The table below lists the band gaps of 11 crystals of three elements, calculated with TASK in VASP. All calculations start from structures relaxed beforehand with HSE06. The mean atomic mass follows from the chemical formula, so it does not depend on the calculations.

```
crystal   structure  band gap (eV)  mean atomic mass (u)
ZnPb4Te5       C2/m          0.625                   153
GaCuSe2        R-3m          0.914                    73
AlAuSe2       I-42d          1.313                    95
Na3VTe4       P-43m          1.613                    79
Li9BiSb2       Immm          1.885                    43
GaHO2          R-3m          2.216                    26
AlCuSe2       I-42d          2.359                    62
SrMg2As2      P-3m1          2.481                    57
Sr3MgO4       Pm-3m          4.440                    44
Mg6SeS5       P-62m          5.228                    32
Li2CO3     P6_3/mcm          5.380                    12
```

The mean atomic mass and the band gap tend to move in opposite directions: where the mean atomic mass is higher, the band gap is mostly smaller. The comparison of Sr3MgO4 with GaHO2 departs from the trend: the mean atomic mass is 44 u for Sr3MgO4 and 26 u for GaHO2, but the band gap is 4.440 eV and 2.216 eV, so Sr3MgO4 has the larger value. Splitting the table by whether the crystals contain magnesium gives a mean band gap of 4.050 eV for those 3 and 2.038 eV for the rest. The largest band gap in the table belongs to Li2CO3 (5.380 eV), the smallest to ZnPb4Te5 (0.625 eV).